Calculated density of states near the Fermi level and Fermi velocity for crystals that contain scandium

The table below gives the density of states near the Fermi level and Fermi velocity of 8 crystals that contain scandium, calculated with WC in Quantum ESPRESSO 7.5. Prior to these calculations, all structures had been relaxed using PBEsol. The mean atomic mass listed here requires no calculation beyond averaging the atomic masses in the formula.

```json
[
  {"crystal": "Li2Sc", "structure": "I4/mmm", "mean atomic mass (u)": 19.6, "DOS within 0.2 eV of the Fermi level (states/eV per atom)": 0.928, "mean Fermi velocity (×10⁵ m/s)": 2.64},
  {"crystal": "CuScO2", "structure": "P-6m2", "mean atomic mass (u)": 35.1, "DOS within 0.2 eV of the Fermi level (states/eV per atom)": 0.254, "mean Fermi velocity (×10⁵ m/s)": 2.17},
  {"crystal": "Sc2ZnSi", "structure": "P4/mmm", "mean atomic mass (u)": 45.8, "DOS within 0.2 eV of the Fermi level (states/eV per atom)": 0.681, "mean Fermi velocity (×10⁵ m/s)": 2.94},
  {"crystal": "MgScGe2", "structure": "Amm2", "mean atomic mass (u)": 53.6, "DOS within 0.2 eV of the Fermi level (states/eV per atom)": 0.455, "mean Fermi velocity (×10⁵ m/s)": 4.34},
  {"crystal": "ScCu2", "structure": "I4/mmm", "mean atomic mass (u)": 57.3, "DOS within 0.2 eV of the Fermi level (states/eV per atom)": 0.383, "mean Fermi velocity (×10⁵ m/s)": 5.04},
  {"crystal": "LuScPCl", "structure": "R3m", "mean atomic mass (u)": 71.6, "DOS within 0.2 eV of the Fermi level (states/eV per atom)": 0.406, "mean Fermi velocity (×10⁵ m/s)": 4.45},
  {"crystal": "ScAg2", "structure": "I4/mmm", "mean atomic mass (u)": 86.9, "DOS within 0.2 eV of the Fermi level (states/eV per atom)": 0.391, "mean Fermi velocity (×10⁵ m/s)": 5.21},
  {"crystal": "ScAu2", "structure": "I4/mmm", "mean atomic mass (u)": 146.3, "DOS within 0.2 eV of the Fermi level (states/eV per atom)": 0.354, "mean Fermi velocity (×10⁵ m/s)": 5.76}
]
```

At 5.76 ×10⁵ m/s, the Fermi velocity of ScAu2 exceeds that of every other entry, and at 2.17 ×10⁵ m/s, the Fermi velocity of CuScO2 is below all the rest. There is a general tendency for the Fermi velocity to be higher where the mean atomic mass is higher, although the pattern is not strict. An exception is CuScO2 compared with Li2Sc: although the mean atomic mass of CuScO2 is higher (35.1 u against 19.6 u), its Fermi velocity is lower (2.17 ×10⁵ m/s against 2.64 ×10⁵ m/s).